# Computed band gaps for crystals that contain oxygen

The table that follows gathers 8 crystals that contain oxygen together with their band gaps. The values are not measured but calculated, with RPBE as implemented in GPAW. The crystal structures used here had previously been relaxed with PBEsol. Note that only the mean atomic mass is not calculated here: it is determined by the formula.

```
crystal,mean atomic mass (u),band gap (eV)
Ba2TaBiO6 (Fm-3m),76,2.61
SrHfO3 (Pnma),63,4.35
PbTiO3 (cubic perovskite),61,1.63
Sr2TiPbO6 (Fm-3m),53,2.06
ReWMoO9 (P2/m),51,0.00
SrCaTiPbO6 (I-4),48,1.86
ZnSnO3 (R3c),46,1.26
MgZn4O5 (I-4),37,1.29
```

On the whole, crystals with a larger band gap also have a higher mean atomic mass, although the rule is not without exceptions. Consider MgZn4O5 and ReWMoO9. The band gap is 1.29 eV for MgZn4O5 and 0.00 eV for ReWMoO9, so MgZn4O5 has the larger band gap. Its mean atomic mass, however, is lower: 37 u, as against 51 u. Among the crystals that contain strontium, of which there are 3, the band gap averages 2.76 eV, while among the rest it averages 1.36 eV. The band gaps reported here come from RPBE, which usually underestimates them compared with measurement.